Calculated maximum shift of a host atom and outward shift of the neighbours of point defects in crystals that contain carbon

For 13 point defects in crystals that contain carbon, the maximum shift of a host atom and outward shift of the neighbours were calculated with SevenNet-l3i5 using SevenNet, and the results are collected in the following table.

```
crystal    crystal structure                                                                                      defect  max. shift of a host atom (Å)  mean outward shift of neighbours (Å)
NbSi3C4                 P3m1                                                         Si-on-Nb antisite, cell of 32 atoms                           0.25                                −0.147
CaCN2                   R-3m                                                           N-on-C antisite, cell of 32 atoms                           0.06                                −0.045
TiTaNbC3                P3m1                                                         Ta-on-Nb antisite, cell of 24 atoms                           0.02                                −0.015
Si4SnC5                   Cm                                                   C vacancy (site 4 of 5), cell of 29 atoms                           0.05                                 0.011
ZrSiC2                   R3m                                                                Si vacancy, cell of 27 atoms                           0.71                                 0.619
SiC                   P6_3mc                                                   C vacancy (site 2 of 2), cell of 71 atoms                           0.07                                −0.059
Al4C3                   R-3m  C-on-Al antisite (4-fold site), −1.5% biaxial strain in the (0001) plane, cell of 28 atoms                           0.53                                −0.062
Ti3CN2                  Immm                                                                 C vacancy, cell of 29 atoms                           0.10                                 0.073
VC                 rock salt                                                                 V vacancy, cell of 31 atoms                           0.02                                 0.017
TaSiC2                  P3m1                                                          C-on-Si antisite, cell of 36 atoms                           0.32                                −0.318
Hf2TaNbC4               C2/m                                                   C vacancy (site 4 of 4), cell of 31 atoms                           0.10                                 0.073
Ta2NbCN2                  Pm                                                                 C vacancy, cell of 35 atoms                           0.06                                 0.027
Si7SnC8                   Pm                                            Si-on-C antisite (site 3 of 8), cell of 32 atoms                           0.32                                 0.292
```

Among all entries, the largest outward shift of the neighbours is found for the Si vacancy in ZrSiC2 and the smallest outward shift of the neighbours for the C-on-Si antisite in TaSiC2, with values of 0.619 Å and −0.318 Å respectively. Neither a rising nor a falling tendency of the outward shift of the neighbours with the maximum shift of a host atom can be made out in these data.